**Calculated change in volume per atom and density of states near the Fermi level of point defects in crystals that contain silicon**

The table lists the change in volume per atom and density of states near the Fermi level of 8 point defects in crystals that contain silicon, calculated with LDA in CP2K.

| crystal | crystal structure | defect | change in volume (%) | DOS within 0.4 eV of the Fermi level (states/eV per atom) |
|---|---|---|---|---|
| Si8GeC7 | Pm | 7.14% B | 1.37 | 0.0 |
| SiGe5Sn2 | R3m | 12.5% Bi | 1.23 | 0.1 |
| SiGeSn2 | P3m1 | Ga-doped, cell of 32 atoms | 0.24 | 0.1 |
| Si5Sn3 | P3m1 | Mg-doped, cell of 32 atoms | 1.22 | 0.1 |
| Si2GeSn | P3m1 | 25% Bi | 1.86 | 0.2 |
| CoNi3Si8 | Pm-3m | 6.25% As | 1.77 | 0.2 |
| Ga4SiPb | R3m | 25% Sn | 6.73 | 0.4 |
| TiVSiGe | Pmm2 | 12.5% In | 1.91 | 0.7 |

The change in volume per atom is largest for Ga4SiPb with 25% Sn (6.73 %) and smallest for Ga-doped SiGeSn2 (0.24 %). For most crystals in the table, a higher density of states near the Fermi level corresponds to a larger change in volume per atom. One exception is Ga-doped SiGeSn2. Its density of states near the Fermi level is higher than that of Si8GeC7 with 7.14% B (0.1 states/eV per atom against 0.0 states/eV per atom), but its change in volume per atom, 0.24 %, is smaller than that of Si8GeC7 with 7.14% B, 1.37 %. Of the crystals in the table, 5 contain germanium. Their mean change in volume per atom is 1.32 %, while that of the others is 3.24 %.